## Calculated distance to the site's neighbours, density of states near the Fermi level and change in volume per atom for point defects in crystals that contain tellurium

Values of distance to the site's neighbours, density of states near the Fermi level and change in volume per atom for 8 point defects in crystals that contain tellurium follow. They were calculated with PBE+D3(BJ) in VASP.

| crystal | crystal structure | defect | mean distance to neighbours (Å) | DOS within 0.4 eV of the Fermi level (states/eV per atom) | change in volume (%) |
|---|---|---|---|---|---|
| TaTeS | P-6m2 | 25% N | 2.0912 | 0.68 | −5.3 |
| Ni11Ge2Te4 | P4mm | 25% S | 2.1996 | 0.65 | −4.0 |
| HfTeSe | P3m1 | S-doped, cell of 27 atoms | 2.5293 | 0.22 | −0.5 |
| CuTe | Pmmn | 25% Bi | 2.8035 | 0.38 | 0.3 |
| NbTe2 | C2/m | Ta-doped, cell of 27 atoms | 2.8336 | 0.41 | 0.1 |
| HfTiTe2Se2 | P2/m | I-doped, cell of 24 atoms | 2.9143 | 0.37 | 2.8 |
| Sn2TeSeS2 | P3m1 | 12.5% Bi, −0.75% biaxial strain in the (0001) plane | 2.9408 | 0.32 | 1.3 |
| ZrTe2 | CdI2 type | 5.56% I, +1% biaxial strain in the (0001) plane | 2.9710 | 0.36 | 0.7 |

- The distance to the site's neighbours ranges from 2.0912 Å for TaTeS with 25% N to 2.9710 Å for ZrTe2 with 5.56% I.
- In most cases a crystal with a larger distance to the site's neighbours also has a larger change in volume per atom.
- Compared with I-doped HfTiTe2Se2, ZrTe2 with 5.56% I has the larger distance to the site's neighbours (2.9710 Å against 2.9143 Å), yet its change in volume per atom of 0.7 % is smaller than the 2.8 % of I-doped HfTiTe2Se2.